## Volume per atom and density for a set of crystals with the fluorite structure

We consider here 14 crystals with the fluorite structure, whose volume per atom and density were computed with LDA in GPAW 26.7.0 and are listed in the table that follows. The column giving the mean atomic mass is derived from the formula, not from the calculations.

| crystal | mean atomic mass (u) | volume per atom (Å³) | density (g/cm³) |
|---|---|---|---|
| HfS2 | 80.87 | 18.97 | 7.080 |
| NbO2 | 41.63 | 9.74 | 7.095 |
| SiGe2 | 57.78 | 18.73 | 5.124 |
| MoSi2 | 50.71 | 16.02 | 5.255 |
| HfSe2 | 112.14 | 22.01 | 8.460 |
| LuH2 | 59.00 | 9.86 | 9.939 |
| CdF2 | 50.14 | 12.34 | 6.746 |
| SnO2 | 50.24 | 10.57 | 7.892 |
| PtSn2 | 144.17 | 21.79 | 10.988 |
| GeO2 | 34.88 | 8.81 | 6.574 |
| NbH2 | 31.64 | 7.51 | 6.996 |
| HgF2 | 79.53 | 13.57 | 9.733 |
| NiGe2 | 67.98 | 14.74 | 7.657 |
| TaH2 | 60.99 | 7.42 | 13.647 |

There is a general tendency for the volume per atom to be larger in those crystals whose mean atomic mass is higher. The tendency does not hold for TaH2 and CdF2. Although the mean atomic mass of TaH2 is higher (60.99 u as against 50.14 u), its volume per atom of 7.42 Å³ is smaller than the 12.34 Å³ of CdF2. For the other crystals the mean volume per atom is 15.21 Å³, while for the 3 that contain hydrogen it is 8.26 Å³.

It is usual for LDA to give slightly too small a volume, and therefore slightly too high a density.